The bulk modulus and volume per atom of crystals of three elements

Listed are 15 crystals of three elements with their bulk modulus and volume per atom, each calculated with MACE-MPA-0 in MACE.

| crystal | bulk modulus (GPa) | volume per atom (Å³) |
|---|---|---|
| GaAlSb2 (Ima2) | 51.57 | 29.85 |
| AlIn2As3 (P3m1) | 56.29 | 27.40 |
| GaInAs2 (P4/mmm) | 67.00 | 21.43 |
| Al4SbAs3 (Cm) | 71.28 | 24.81 |
| InAu2Sb (Pmmn) | 74.81 | 23.81 |
| Zr3Si2O10 (C2/m) | 77.42 | 12.20 |
| CoCu2Ag (P6/mmm) | 88.07 | 16.63 |
| B7Sb3P4 (R3m) | 136.20 | 14.62 |
| In2Fe3Mo3 (R-3m) | 150.83 | 15.19 |
| Zr3MoSi4 (Pm) | 153.89 | 16.80 |
| LuWO4 (Cmmm) | 182.50 | 13.06 |
| ZrSnO4 (Cmmm) | 183.35 | 13.05 |
| AlBiO3 (cubic perovskite) | 194.77 | 11.03 |
| NiPt3Si4 (I4mm) | 195.12 | 13.82 |
| Ta5NbN3 (Cm) | 298.42 | 13.61 |

At the extremes of volume per atom stand GaAlSb2 with 29.85 Å³ and AlBiO3 with 11.03 Å³. As a tendency, crystals whose volume per atom is larger have a lower bulk modulus. The tendency does not hold for Zr3MoSi4 and Zr3Si2O10: the volume per atom of Zr3MoSi4 is larger (16.80 Å³ against 12.20 Å³), but its bulk modulus, 153.89 GPa, is higher than that of Zr3Si2O10, 77.42 GPa. NiPt3Si4 likewise departs from the trend. With a larger volume per atom than LuWO4 (13.82 Å³ against 13.06 Å³), it has a bulk modulus that is higher, 195.12 GPa against 182.50 GPa. Averaged over the 3 crystals that contain arsenic, the volume per atom is 24.55 Å³, against 16.14 Å³ for the rest.